# Record of band gap and effective electron mass for crystals of space group Cmcm

Runs in GPAW with r2SCAN gave the band gap and effective electron mass of the 10 crystals of space group Cmcm listed in the table. Mean atomic mass was not a result of the runs. It was worked out from each formula.

```
crystal,band gap (eV),mean atomic mass (u),electron mass (mₑ)
CsCuS2,1.1,65.1,0.92
CsLi2Cl3,6.3,42.2,0.45
NaGaF4,5.8,28.1,0.55
WO3,1.7,58.0,0.38
Sn2Pb3O7,2.6,80.9,0.65
K2CuSb,1.3,65.9,0.43
CsRbPt3S4,1.7,103.5,1.01
Ta3N5,1.6,76.6,0.45
VCrO4,1.5,27.8,2.19
Ca4BiSbO,1.2,72.4,0.25
```

The largest effective electron mass in the table was found for VCrO4, at 2.19 mₑ. The smallest effective electron mass was that of Ca4BiSbO, at 0.25 mₑ. Comparing the effective electron mass with the band gap gave no clear pattern for this set.